## Summary of density and mean nearest-neighbour distance across crystals of space group I4/mmm

The table lists density and mean nearest-neighbour distance for 13 crystals of space group I4/mmm, calculated with PET-OMat-S in UPET 0.3.1. The mean atomic mass follows directly from the formula and is not a calculated value.

| crystal | density (g/cm³) | mean nearest-neighbour distance (Å) | mean atomic mass (u) |
|---|---|---|---|
| HoFe2Sn2 | 8.43 | 2.727 | 102.8 |
| In5Cu2 | 7.64 | 2.943 | 100.2 |
| Cu3Ir | 12.58 | 2.603 | 95.7 |
| CeNi2As2 | 8.09 | 2.521 | 81.5 |
| ZrTi2 | 5.40 | 2.832 | 62.3 |
| MnGaNi2 | 8.33 | 2.525 | 60.5 |
| AlFe2Mo | 7.81 | 2.530 | 58.7 |
| Zr2Nb2N3 | 7.53 | 2.199 | 58.6 |
| YAl8Ru4 | 5.67 | 2.640 | 54.5 |
| Sr2SnO4 | 5.52 | 2.165 | 51.1 |
| NbSi2 | 5.55 | 2.683 | 49.7 |
| LaNi2B2C | 6.85 | 1.900 | 48.3 |
| Mg2ZnP2 | 2.74 | 2.389 | 35.2 |

In most cases a higher density comes with a higher mean atomic mass. The comparison between LaNi2B2C and ZrTi2 breaks the pattern. The density is 6.85 g/cm³ for LaNi2B2C and 5.40 g/cm³ for ZrTi2, but the mean atomic mass of LaNi2B2C, 48.3 u, is lower than the 62.3 u found for ZrTi2.

ZrTi2 is less dense than LaNi2B2C despite heavier atoms. The cause is the volume per atom, 19.163 Å³ for ZrTi2 and 11.708 Å³ for LaNi2B2C, as density depends only on mass and volume per atom. For HoFe2Sn2 and MnGaNi2 the density is close, 8.43 g/cm³ against 8.33 g/cm³, while the mean atomic mass clearly differs, 102.8 u against 60.5 u. The density spans 2.74 g/cm³ (Mg2ZnP2) to 12.58 g/cm³ (Cu3Ir).